**The transverse speed of sound and mean nearest-neighbour distance of crystals that contain lead as calculated**

The transverse speed of sound and mean nearest-neighbour distance shown in the table for 8 crystals that contain lead are not measured but computed, using PBE as implemented in VASP 6.6.1.

| crystal | transverse speed of sound (km/s) | mean nearest-neighbour distance (Å) |
|---|---|---|
| YPb3 (Cu3Au type) | 0.984 | 3.4641 |
| Ba3PbSe4 (Pm-3m) | 1.948 | 3.2799 |
| SnPb3Te4 (P4/mmm) | 1.821 | 3.2488 |
| Si6SnPb (R3m) | 3.109 | 2.4660 |
| CaPbF4 (P4/mmm) | 2.251 | 2.4551 |
| CaPbF4 (R-3m) | 2.164 | 2.4265 |
| Si5Pb (P3m1) | 3.023 | 2.4103 |
| Mg2PbO4 (spinel) | 2.903 | 2.1052 |

The mean nearest-neighbour distance ranges from 2.1052 Å for Mg2PbO4 up to 3.4641 Å for YPb3, so these two crystals mark the smallest and the largest mean nearest-neighbour distance in the table. On the whole, the transverse speed of sound and the mean nearest-neighbour distance move in opposite directions: where the transverse speed of sound is higher, the mean nearest-neighbour distance is mostly smaller, with some exceptions. A counterexample is provided by Si6SnPb, whose transverse speed of sound of 3.109 km/s is higher than the 2.164 km/s of CaPbF4 (R-3m), while its mean nearest-neighbour distance (2.4660 Å) is nevertheless larger than the 2.4265 Å of CaPbF4 (R-3m).